Exercise: comparing band gap, density, heat capacity at 300 K and Young's modulus across crystals that contain silver

Here are 15 crystals that contain silver together with their band gap, density, heat capacity at 300 K and Young's modulus. These values are calculated, not measured: the method is PBEsol, and the program is Quantum ESPRESSO.

```
crystal,structure,band gap (eV),density (g/cm³),isobaric heat capacity at 300 K (J/(K·mol of atoms)),Young's modulus (GPa)
Y2AgAu,Heusler,0.000,8.9,26,86.9
Ag3Pb,Cu3Au type,0.000,11.5,26,56.1
ScAg2,I4/mmm,0.000,8.0,25,108.2
Li2AlAg,F-43m,0.000,4.1,23,79.1
LiAlAg2,Heusler,0.000,6.8,24,98.9
NaAg2,cubic Laves,0.000,6.5,25,72.5
HfInAg2,Heusler,0.000,11.4,25,81.8
Al3Ag,P-6m2,0.000,4.8,24,94.3
AlAg,WC type,0.000,6.9,25,97.7
Y2TlAg,Heusler,0.000,8.2,26,76.8
TlAgSe,Pnma,0.391,9.3,26,39.1
AgBr,rock salt,0.495,6.8,26,29.9
AgCl,rock salt,0.723,5.9,26,22.4
Cu3AgI4,P-43m,1.058,6.0,25,34.6
ScAgO2,P6_3/mmc,2.207,5.7,20,109.1
```

Reading down the Young's modulus column, ScAgO2 has the highest value at 109.1 GPa, and AgCl has the lowest at 22.4 GPa. Now compare heat capacity at 300 K with Young's modulus. On the whole, the crystals with a higher heat capacity at 300 K are the ones whose Young's modulus is lower. Compare Y2AgAu and Cu3AgI4. Y2AgAu has the higher heat capacity at 300 K, 26 J/(K·mol of atoms) against 25 J/(K·mol of atoms). But its Young's modulus, 86.9 GPa, is higher than the 34.6 GPa of Cu3AgI4.